The density of states near the Fermi level and maximum atomic spin moment shown for these 14 crystals of two elements are calculated values, obtained with r2SCAN in the unnamed plane-wave code. Before these calculations, the crystal structures were relaxed with PBEsol.

```
crystal,structure,DOS within 0.2 eV of the Fermi level (states/eV per atom),max. spin moment of an atom (μB)
MnFe5,P2/m,0.6,2.6
FeNi3,Cu3Au type,0.6,3.2
Mn3As2,C2/m,0.6,3.3
FeNi,C2/m,0.7,2.9
Mn2P,P-62m,0.6,3.0
Fe2N3,P-3m1,0.2,2.5
CoCu,P2/m,0.5,1.9
Ni7Pt,C2/m,1.1,0.9
FeNi,P4/mmm,0.5,2.9
FeCo5,P-6m2,0.8,2.8
FeSb2,I4/mcm,0.5,2.6
VO2,rutile,0.4,0.9
Ni7Pd,C2/m,1.2,0.8
NiPd,P4/mmm,1.3,0.9
```

In this table, density of states near the Fermi level and maximum atomic spin moment show no clear relation.